For 7 gallium-doped crystals we tabulate the change in volume per atom, distance to the site's neighbours and substitution energy. These are computed results, obtained with LDA using VASP 6.6.1.

```
crystal	crystal structure	defect	change in volume (%)	mean distance to neighbours (Å)	substitution energy (eV)
Ti3Hg	Cu3Au type	Ga-doped, cell of 32 atoms	-1.050	2.78	-1.03
Al5Cu2	P-1	Ga-doped, cell of 35 atoms	0.067	2.71	0.17
TiAlRu2	Heusler	Ga-doped, cell of 32 atoms	0.013	2.60	0.50
Al4InSbAs4	Imm2	Ga-doped, cell of 30 atoms	-0.144	2.53	0.18
CoNiSi4	R-3m	Ga-doped, cell of 24 atoms	0.874	2.53	0.52
Si3Ge3Sn2	P3m1	Ga-doped, cell of 32 atoms	-0.026	2.43	-0.22
La2Si3O9	P6_3/m	Ga-doped, cell of 28 atoms	0.160	1.83	5.51
```

The change in volume per atom and the substitution energy tend to rise together: a larger change in volume per atom mostly goes with a higher substitution energy. Compare Ga-doped Al5Cu2 with Ga-doped TiAlRu2. The change in volume per atom is 0.067 % for Ga-doped Al5Cu2 and 0.013 % for Ga-doped TiAlRu2, so Ga-doped Al5Cu2 has the larger change in volume per atom, but its substitution energy is lower: 0.17 eV against 0.50 eV. All defects considered here are neutral. Their energies are given for atoms exchanged with the pure elements.